The table below lists the change in volume per atom and distance to the site's neighbours of 9 point defects in crystals that contain gallium, all calculated with PBE in SIESTA.

| crystal | crystal structure | defect | change in volume (%) | mean distance to neighbours (Å) |
|---|---|---|---|---|
| CaGa | Cmcm | 25% Sn | 6.9 | 2.82 |
| Ga3Sb2As | P3m1 | Te-doped, cell of 24 atoms | 3.4 | 2.82 |
| GaAlSb2 | P-4m2 | 25% Cd | 1.7 | 2.78 |
| GaInSb2 | P-4m2 | 12.5% Cd | 1.0 | 2.85 |
| Ga4As3P | Cm | 25% Si | 0.7 | 2.45 |
| Ga3PN2 | P6_3mc | 25% C | 0.4 | 2.02 |
| GaSb | zinc blende | 6.25% Se | 0.1 | 2.69 |
| GaIn2Sb3 | P3m1 | 8.33% Si | -0.8 | 2.67 |
| GaInAsN | Pmm2 | 12.5% Si, −2% biaxial strain in the (100) plane | -1.4 | 2.44 |

- As a general pattern, the change in volume per atom tends to be larger where the distance to the site's neighbours is larger. Some crystals may not follow it.
- Looking closely, GaSb with 6.25% Se and Ga4As3P with 25% Si do not fit the pattern. The distance to the site's neighbours is 2.69 Å for GaSb with 6.25% Se and 2.45 Å for Ga4As3P with 25% Si, while the change in volume per atom is 0.1 % for GaSb with 6.25% Se and 0.7 % for Ga4As3P with 25% Si, so the change in volume per atom of GaSb with 6.25% Se is smaller.
- Look at CaGa with 25% Sn next to GaInSb2 with 12.5% Cd. Both have about the same distance to the site's neighbours (2.82 Å against 2.85 Å), but the change in volume per atom is 6.9 % for CaGa with 25% Sn and 1.0 % for GaInSb2 with 12.5% Cd.